## Computed mean nearest-neighbour distance and extinction coefficient at 193 nm for crystals that contain manganese

Below are 7 crystals that contain manganese with their mean nearest-neighbour distance and extinction coefficient at 193 nm, each calculated with PBEsol using VASP.

```
crystal,mean nearest-neighbour distance (Å),extinction coefficient at 193 nm
Mn3TeO6 (R-3),1.9941,1.256
V2MnGa2Ni3 (Pn-3m),2.4739,1.911
VMnGaNi (F-43m),2.4742,1.896
MnNi6Sn (P4/mmm),2.4882,2.006
Mn4Al5Co (P4/mmm),2.5303,2.561
Mn4Al5Ni (P4/mmm),2.5423,2.500
Mn4Ga5Ni (P4/mmm),2.5689,2.978
```

If you sort the crystals by extinction coefficient at 193 nm, the mean nearest-neighbour distance mostly increases along with it, though a few crystals break the pattern. Compare V2MnGa2Ni3 and VMnGaNi. The extinction coefficient at 193 nm is higher for V2MnGa2Ni3 (1.911 against 1.896), but the mean nearest-neighbour distance of V2MnGa2Ni3 is smaller (2.4739 Å against 2.4742 Å), contrary to the trend.